# Calculated density of states near the Fermi level, mean nearest-neighbour distance and bulk modulus, crystals that contain hafnium

The table lists the density of states near the Fermi level, mean nearest-neighbour distance and bulk modulus of 7 crystals that contain hafnium. All values were calculated with AM05 in SIESTA.

```
crystal  structure  DOS within 0.2 eV of the Fermi level (states/eV per atom)  mean nearest-neighbour distance (Å)  bulk modulus (GPa)
HfCu     CsCl type                                                      1.437                               2.7588               153.3
HfAu     CsCl type                                                      1.199                               2.9033               166.3
HfSi2         Fddd                                                      0.300                               2.6202               151.9
HfN      rock salt                                                      0.293                               2.2513               285.8
HfTa3C4      Pm-3m                                                      0.273                               2.2353               328.0
HfC      rock salt                                                      0.144                               2.3023               255.4
HfRu2Sn    Heusler                                                      0.115                               2.7619               218.9
```

Of all entries, HfTa3C4 had the highest bulk modulus, at 328.0 GPa, and HfSi2 the lowest, at 151.9 GPa. Where the mean nearest-neighbour distance was larger, the bulk modulus was mostly lower. HfAu and HfSi2 did not fit this. The mean nearest-neighbour distance of HfAu was larger (2.9033 Å against 2.6202 Å), but its bulk modulus, 166.3 GPa, was higher than the 151.9 GPa of HfSi2.